Here we summarize PET-MAD-S 1.6 calculations in UPET 0.3.1 of the surface energy and mean nearest-neighbour distance for 17 films with (11-20) faces.

| crystal | crystal structure | film | surface energy (J/m²) | mean nearest-neighbour distance (Å) |
|---|---|---|---|---|
| SnPb4Te5(11-20) | R-3m | 6.8 Å | 0.504 | 3.0294 |
| Bi(11-20) | R-3m | 6.9 Å | 0.520 | 2.9567 |
| SnPbTeSe(11-20) | R3m | 4.5 Å | 0.189 | 2.8327 |
| Cd3HgTe3Se(11-20) | R3m | 4.5 Å | 0.219 | 2.7014 |
| PtTe(11-20) | R-3m | 7.9 Å | 0.879 | 2.5985 |
| Zn2HgTe2Se(11-20) | P3m1 | 6.4 Å | 0.265 | 2.5628 |
| CuAg(11-20) | R-3m | 5.5 Å | 1.260 | 2.5491 |
| GaInSbAs(11-20) | R3m | 8.8 Å | 0.550 | 2.5359 |
| Hf2AsP(11-20) | P6_3/mmc | 9.2 Å | 1.858 | 2.5343 |
| PtAs(11-20) | NiAs type | 3.9 Å | 0.392 | 2.4974 |
| GaInSbP(11-20) | P3m1 | 8.4 Å | 0.278 | 2.4954 |
| Al2SbP(11-20) | P3m1 | 4.1 Å | 0.515 | 2.3809 |
| TiAlMoC(11-20) | P-3m1 | 7.6 Å | 2.589 | 2.2054 |
| Zr2CN(11-20) | R-3m | 6.5 Å | 3.137 | 2.1543 |
| HfNbC2(11-20) | P-6m2 | 6.4 Å | 3.539 | 2.1306 |
| TiTaNbC3(11-20) | P3m1 | 9.3 Å | 3.676 | 2.1233 |
| HfTiCN(11-20) | R3m | 7.8 Å | 3.551 | 2.0944 |

The surface energy spans from 0.189 J/m² for SnPbTeSe(11-20) to 3.676 J/m² for TiTaNbC3(11-20). On the whole, a larger mean nearest-neighbour distance goes with a lower surface energy, but not in every case. The trend does not hold for PtTe(11-20) and GaInSbP(11-20). With 2.5985 Å against 2.4954 Å, PtTe(11-20) has the larger mean nearest-neighbour distance, and still its surface energy, at 0.879 J/m², is higher than that of GaInSbP(11-20), at 0.278 J/m². The mean nearest-neighbour distance of Zn2HgTe2Se(11-20) (2.5628 Å) is close to that of Hf2AsP(11-20) (2.5343 Å), yet their surface energy differs clearly, at 0.265 J/m² and 1.858 J/m².